Hydrogen interstitials: maximum shift of a host atom, maximum gap near the Fermi level and defect formation energy

The table lists maximum shift of a host atom, maximum gap near the Fermi level and defect formation energy for 14 hydrogen interstitials, calculated with PBEsol in VASP.

| crystal | crystal structure | defect | max. shift of a host atom (Å) | max. gap near the Fermi level (eV) | defect formation energy (eV) |
|---|---|---|---|---|---|
| AlF3 | ReO3 type | H interstitial, cell of 33 atoms | 0.013 | 4.07 | 2.491 |
| AlGaO3 | R32 | H interstitial, cell of 41 atoms | 0.234 | 3.89 | 3.209 |
| ZrHfO4 | P2_1/m | H interstitial, cell of 25 atoms | 0.502 | 3.82 | 2.631 |
| Al4GeO8 | C2/m | H interstitial, cell of 27 atoms | 0.282 | 3.17 | 2.239 |
| Si3Ge3N8 | R3 | H interstitial, cell of 29 atoms | 0.183 | 2.99 | 2.378 |
| KReO4 | I4_1/a | H interstitial, cell of 25 atoms | 0.393 | 2.91 | 0.905 |
| MgO | rock salt | H interstitial, cell of 55 atoms | 0.102 | 2.20 | 3.734 |
| CdSb2O6 | P-31m | H interstitial, cell of 28 atoms | 0.215 | 1.40 | −0.048 |
| NiF2 | rutile | H interstitial, cell of 25 atoms | 0.510 | 0.94 | 1.088 |
| AlGaInN3 | P3m1 | H interstitial, cell of 25 atoms | 0.162 | 0.64 | 1.712 |
| CaMg2Bi2 | P-3m1 | H interstitial, cell of 31 atoms | 0.325 | 0.55 | 1.072 |
| CdAs2 | I4_122 | H interstitial, cell of 25 atoms | 0.565 | 0.31 | 0.914 |
| ReSeS | F-43m | H interstitial, cell of 25 atoms | 0.142 | 0.28 | 1.087 |
| BaPbO3 | Imma | H interstitial, cell of 31 atoms | 0.655 | 0.23 | −0.981 |

Maximum gap near the Fermi level and defect formation energy tend to move together here. Crystals with a larger maximum gap near the Fermi level mostly show a higher defect formation energy. Compared with the H interstitial in AlGaInN3, the H interstitial in KReO4 has a larger maximum gap near the Fermi level (2.91 eV against 0.64 eV) but a lower defect formation energy (0.905 eV against 1.712 eV), contrary to the tendency.